Below are density, minimum optical phonon frequency and elastic constant C11 of 6 crystals with the Heusler structure. All values come from SevenNet-l3i5 calculations in SevenNet 0.13.0.

```json
[
  {"crystal": "VNi2Si", "density (g/cm³)": 7.037, "min. optical phonon at Γ (cm⁻¹)": 93.6, "C11 (GPa)": 212.59},
  {"crystal": "Mn2FeSi", "density (g/cm³)": 7.328, "min. optical phonon at Γ (cm⁻¹)": 176.8, "C11 (GPa)": 247.86},
  {"crystal": "Ni2RuGe", "density (g/cm³)": 9.522, "min. optical phonon at Γ (cm⁻¹)": 107.7, "C11 (GPa)": 171.77},
  {"crystal": "MnNi2Si", "density (g/cm³)": 7.252, "min. optical phonon at Γ (cm⁻¹)": 136.7, "C11 (GPa)": 152.87},
  {"crystal": "Ni2AgSn", "density (g/cm³)": 9.593, "min. optical phonon at Γ (cm⁻¹)": 121.9, "C11 (GPa)": 125.62},
  {"crystal": "CoAg2Ru", "density (g/cm³)": 10.113, "min. optical phonon at Γ (cm⁻¹)": 55.2, "C11 (GPa)": 117.44}
]
```

The elastic constant C11 ranges from 117.44 GPa for CoAg2Ru to 247.86 GPa for Mn2FeSi. A higher elastic constant C11 generally goes with a lower density in this set. One exception is Mn2FeSi compared with VNi2Si: its elastic constant C11 is higher (247.86 GPa against 212.59 GPa), but its density is higher (7.328 g/cm³ against 7.037 g/cm³). The mean elastic constant C11 is 204.44 GPa for the 3 crystals that contain silicon and 138.28 GPa for the remainder.